Crystals that contain oxygen: minimum direct gap and mean nearest-neighbour distance

For each of 13 crystals that contain oxygen, the table gives minimum direct gap and mean nearest-neighbour distance. These are r2SCAN+D3(BJ) results obtained with the unnamed code. Some of these crystals exist only on paper. The calculations do not show whether each can be made.

| crystal | minimum direct gap (eV) | mean nearest-neighbour distance (Å) |
|---|---|---|
| Al2O3 (R-3c) | 7.244 | 1.8508 |
| SiO2 (P6_222) | 6.504 | 1.6063 |
| Na2Be2O3 (P2_1/c) | 5.282 | 1.7884 |
| Bi2SeO5 (Aem2) | 3.394 | 1.9279 |
| Li2Nb4O11 (C2/m) | 3.158 | 1.8350 |
| LuSbO4 (I4_1/a) | 3.091 | 1.9587 |
| Ba2HfTiO6 (P4/mmm) | 2.881 | 2.1766 |
| SrZrSeO2 (P4/mmm) | 2.746 | 2.3807 |
| SeO2 (Aea2) | 2.382 | 1.6239 |
| HgH14C14N2Cl2O (P-1) | 2.223 | 1.2532 |
| H2C7O6 (P-1) | 2.207 | 1.2721 |
| ZrSiO4 (Cmmm) | 1.967 | 1.8435 |
| CdSnO2 (Pm) | 1.212 | 2.1335 |

No clear connection between minimum direct gap and mean nearest-neighbour distance is apparent here. Of the crystals listed, SrZrSeO2 has the largest mean nearest-neighbour distance and HgH14C14N2Cl2O the smallest.